## Films that contain silicon: calculated mean nearest-neighbour distance, surface energy and work function

The table below lists the mean nearest-neighbour distance, surface energy and work function of 17 films that contain silicon, as calculated with LDA in VASP 6.6.1.

<table>
<tr><th>crystal</th><th>crystal structure</th><th>film</th><th>mean nearest-neighbour distance (Å)</th><th>surface energy (J/m²)</th><th>work function (eV)</th></tr>
<tr><td>CoNiSiGe(010)</td><td>Pmc2_1</td><td>5.7 Å</td><td>2.215</td><td>2.6</td><td>4.7</td></tr>
<tr><td>NiSi(100)</td><td>Pnma</td><td>7.6 Å</td><td>2.247</td><td>2.6</td><td>5.0</td></tr>
<tr><td>Co3NiSi2(010)</td><td>P2_1/m</td><td>5.5 Å</td><td>2.276</td><td>2.8</td><td>5.2</td></tr>
<tr><td>CoSi2(111)</td><td>fluorite</td><td>9.2 Å</td><td>2.276</td><td>1.8</td><td>5.3</td></tr>
<tr><td>NiSi2(111)</td><td>fluorite</td><td>15.6 Å</td><td>2.304</td><td>1.3</td><td>4.8</td></tr>
<tr><td>CoNiSiSn(110)</td><td>P4mm</td><td>4.5 Å</td><td>2.325</td><td>1.1</td><td>4.8</td></tr>
<tr><td>MnCo2Si(110)</td><td>Heusler</td><td>7.8 Å</td><td>2.327</td><td>2.5</td><td>5.1</td></tr>
<tr><td>NiPdSiGe(010)</td><td>Pmc2_1</td><td>11.8 Å</td><td>2.332</td><td>1.9</td><td>4.6</td></tr>
<tr><td>TiSi(001)</td><td>Pnma</td><td>4.9 Å</td><td>2.443</td><td>2.8</td><td>4.6</td></tr>
<tr><td>TiTaSi4(010)</td><td>P2_1/m</td><td>7.1 Å</td><td>2.449</td><td>1.7</td><td>4.6</td></tr>
<tr><td>La2NiSi3(11-20)</td><td>P-6m2</td><td>4.0 Å</td><td>2.454</td><td>1.4</td><td>4.0</td></tr>
<tr><td>TiSi2(010)</td><td>Fddd</td><td>8.1 Å</td><td>2.479</td><td>2.3</td><td>4.7</td></tr>
<tr><td>WMoSi4(100)</td><td>C2/m</td><td>3.9 Å</td><td>2.480</td><td>2.7</td><td>4.6</td></tr>
<tr><td>MoSiGe(110)</td><td>I4mm</td><td>4.6 Å</td><td>2.505</td><td>2.2</td><td>4.5</td></tr>
<tr><td>W2MoSi6(001)</td><td>C222</td><td>19.7 Å</td><td>2.506</td><td>2.3</td><td>4.5</td></tr>
<tr><td>SrAg2Si2(100)</td><td>I4/mmm</td><td>6.5 Å</td><td>2.568</td><td>1.2</td><td>4.1</td></tr>
<tr><td>MgAl2InSi2(100)</td><td>Pmn2_1</td><td>6.0 Å</td><td>2.609</td><td>0.8</td><td>4.3</td></tr>
</table>

The largest mean nearest-neighbour distance in this set belongs to MgAl2InSi2(100) (2.609 Å), and the smallest mean nearest-neighbour distance belongs to CoNiSiGe(010) (2.215 Å). As a broad tendency, the crystals with a larger mean nearest-neighbour distance are the ones with a smaller work function, though not in every case. One exception is MnCo2Si(110) compared with CoNiSiGe(010). Although the mean nearest-neighbour distance of MnCo2Si(110) is larger, at 2.327 Å against 2.215 Å, its work function of 5.1 eV is larger than the 4.7 eV of CoNiSiGe(010).